This table lists the outward shift of the neighbours and maximum shift of a host atom of 9 point defects in crystals that contain silver. The values were calculated with r2SCAN in VASP.

| crystal | crystal structure | defect | mean outward shift of neighbours (Å) | max. shift of a host atom (Å) |
|---|---|---|---|---|
| InAgSe2 | I-42d | Ag-on-Se antisite, cell of 32 atoms | 0.1 | 0.518 |
| TlAgTe | Pnma | Tl vacancy, cell of 23 atoms | 0.0 | 0.204 |
| Ag3Ir3W4Mo2 | Pm | Mo vacancy (next to 4 Ag, 4 Ir, 1 Mo and 3 W), cell of 23 atoms | 0.0 | 0.127 |
| Na3In2Ag | Fd-3m | In-on-Na antisite, cell of 24 atoms | -0.1 | 0.109 |
| AgCl | rock salt | Ag vacancy, cell of 31 atoms | 0.1 | 0.079 |
| InAg9AuSn | P4mm | Ag vacancy (next to 8 Ag and 4 Au), cell of 23 atoms | 0.0 | 0.077 |
| AlAg | P4/mmm | Ag vacancy (next to 8 Ag and 4 Al), cell of 23 atoms | 0.0 | 0.072 |
| ZnAg3 | P6_3/mmc | Zn vacancy, cell of 23 atoms | 0.0 | 0.049 |
| Ag | fcc | Ag vacancy, cell of 26 atoms | 0.0 | 0.035 |

The largest maximum shift of a host atom in the table belongs to the Ag-on-Se antisite in InAgSe2 (0.518 Å). The smallest maximum shift of a host atom belongs to the Ag vacancy in Ag (0.035 Å). In this table, the maximum shift of a host atom and the outward shift of the neighbours are not clearly related. Of the crystals in the table, 3 contain indium. Their mean maximum shift of a host atom is 0.235 Å. The mean maximum shift of a host atom of all others is 0.094 Å.